Calculations with PET-OMat-S in UPET gave the volume per atom and density shown below for 13 crystals that contain hafnium. The column for mean atomic mass follows directly from each formula and involves no calculation of the crystal.

\begin{tabular}{lrrrr}
\hline
crystal & structure & mean atomic mass (u) & volume per atom (Å³) & density (g/cm³) \\
\hline
Hf2N & rutile & 123.7 & 15.5 & 13.23 \\
Hf3Al2W3C4 & P3m1 & 99.1 & 13.6 & 12.12 \\
Hf3TiN4 & C2/m & 79.9 & 11.2 & 11.82 \\
HfTiPd6 & P4/mmm & 108.1 & 15.6 & 11.51 \\
ZrHf3 & Pmm2 & 156.7 & 22.6 & 11.49 \\
HfNbW2Si4 & Pmm2 & 93.9 & 16.1 & 9.71 \\
Zr2HfCN2 & P3m1 & 66.8 & 12.3 & 9.02 \\
Zr3HfN4 & P-3m1 & 63.5 & 12.0 & 8.76 \\
ZrHfSnPb3O9 & Pm & 76.9 & 14.6 & 8.73 \\
Hf2TiWO8 & Pm & 59.7 & 12.1 & 8.18 \\
ZrHf2SiO8 & R3m & 50.4 & 10.3 & 8.14 \\
HfTi5N6 & P2/m & 41.8 & 10.0 & 6.94 \\
BaSrZrHfO6 & Pmmm & 59.1 & 14.7 & 6.68 \\
\hline
\end{tabular}

The density is highest for Hf2N, at 13.23 g/cm³, and lowest for BaSrZrHfO6, at 6.68 g/cm³. Sorting by mean atomic mass shows a tendency: a higher mean atomic mass is usually paired with a higher density.

Compare ZrHf3 and Hf3Al2W3C4. The mean atomic mass is 156.7 u for ZrHf3 and 99.1 u for Hf3Al2W3C4, and the density is 11.49 g/cm³ for ZrHf3 and 12.12 g/cm³ for Hf3Al2W3C4. The crystal with the higher mean atomic mass thus has the lower density, against the tendency. Volume per atom: 22.6 Å³ for ZrHf3, 13.6 Å³ for Hf3Al2W3C4. This explains why ZrHf3 is less dense than Hf3Al2W3C4 despite its heavier atoms, as density equals mean atomic mass over volume per atom.